# Calculated values for films that contain cadmium: surface energy, electron affinity and ionisation energy

Collected below are the surface energy, electron affinity and ionisation energy of 21 films that contain cadmium, obtained from r2SCAN calculations carried out with VASP.

```
crystal             crystal structure    film  surface energy (J/m²)  electron affinity (eV)  ionisation energy (eV)
InCd2CuS4(100)                  I-42m  11.3 Å                    1.0                    4.02                     5.1
ZnCdO2(010)                        Cm   5.1 Å                    1.0                    4.55                     5.9
Cd2SeS(11-20)                    R-3m   7.8 Å                    0.6                    4.79                     5.3
CdGeAs2(110)                    I-42d  12.6 Å                    0.6                    4.38                     5.2
CaCd2C3N6(010)                   C2/m  16.0 Å                    0.5                    2.53                     5.4
CdHClO(11-20)                  P6_3mc   5.5 Å                    0.5                    4.14                     7.6
CdAg2SiTe4(100)                 I-42m   9.4 Å                    0.5                    4.71                     5.4
MgCdS2(11-20)                     R3m   4.1 Å                    0.5                    3.38                     6.7
In4CdSb4S(11-20)                  R3m   9.1 Å                    0.4                    3.76                     5.0
Cd3TeSeS(100)                    Imm2   6.5 Å                    0.4                    3.96                     5.6
CdSe(110)                 zinc blende   8.6 Å                    0.4                    4.22                     6.0
Cd2HgSeS2(010)                     Cm   8.3 Å                    0.3                    4.43                     6.0
Mg2Zn2CdTe5(010)                 Imm2   8.9 Å                    0.3                    3.32                     5.7
InCdSbS(11-20)                    R3m   8.8 Å                    0.3                    3.82                     5.3
MgZnCd3Te5(11-20)                 R3m   9.0 Å                    0.3                    3.54                     5.7
ZnCd2Te3(100)                    Imm2   8.9 Å                    0.3                    3.56                     5.5
CdPb4Te5(110)                    I4/m   7.1 Å                    0.3                    3.35                     4.5
CdHgS2(100)                    Pca2_1   3.6 Å                    0.3                    4.02                     5.7
ZnCd4Te5(11-20)                   R3m   4.5 Å                    0.2                    3.21                     5.6
ZnCd2Hg3Te3S3(010)                 Cm  13.0 Å                    0.2                    4.68                     5.5
Tl2CdGeTe4(100)                 I-42m   8.3 Å                    0.2                    4.31                     5.6
```

- The ionisation energy ranges from 4.5 eV for CdPb4Te5(110) to 7.6 eV for CdHClO(11-20).
- No clear relation between ionisation energy and surface energy emerges from this table.
- Splitting the table, one finds a mean ionisation energy of 5.1 eV among the 3 crystals that contain indium and of 5.7 eV among the others.